Fermi velocity and density of states near the Fermi level of crystals of the CsCl type

Using Quantum ESPRESSO with r2SCAN, Fermi velocity and density of states near the Fermi level were calculated for 11 crystals of the CsCl type. The table gives the results. All calculations start from structures relaxed with PBE. The column for mean atomic mass is taken from the formula of each crystal.

| crystal | mean Fermi velocity (×10⁵ m/s) | DOS within 0.2 eV of the Fermi level (states/eV per atom) | mean atomic mass (u) |
|---|---|---|---|
| ZnCu | 13.502 | 0.24 | 64.5 |
| BeCo | 3.478 | 0.87 | 34.0 |
| FeCo | 7.766 | 0.25 | 57.4 |
| NbW | 7.702 | 0.62 | 138.4 |
| ZnNi | 4.760 | 0.56 | 62.0 |
| AlNi | 7.491 | 0.39 | 42.8 |
| TiCo | 4.340 | 0.55 | 53.4 |
| LaAg | 5.213 | 0.88 | 123.4 |
| ZnAl | 17.647 | 0.34 | 46.2 |
| CoRu | 5.113 | 0.58 | 80.0 |
| ZnAg | 14.678 | 0.24 | 86.6 |

Broadly, where the density of states near the Fermi level is higher, the Fermi velocity is lower. Compare NbW with TiCo. The density of states near the Fermi level of NbW is 0.62 states/eV per atom, that of TiCo 0.55 states/eV per atom, and yet the Fermi velocity of NbW (7.702 ×10⁵ m/s) is higher than that of TiCo (4.340 ×10⁵ m/s). A further exception: LaAg has the higher density of states near the Fermi level (0.88 states/eV per atom against 0.56 states/eV per atom for ZnNi), but its Fermi velocity (5.213 ×10⁵ m/s) is higher than the 4.760 ×10⁵ m/s of ZnNi. Averaged over the 4 crystals that contain zinc, the density of states near the Fermi level is 0.35 states/eV per atom, against 0.59 states/eV per atom for the rest.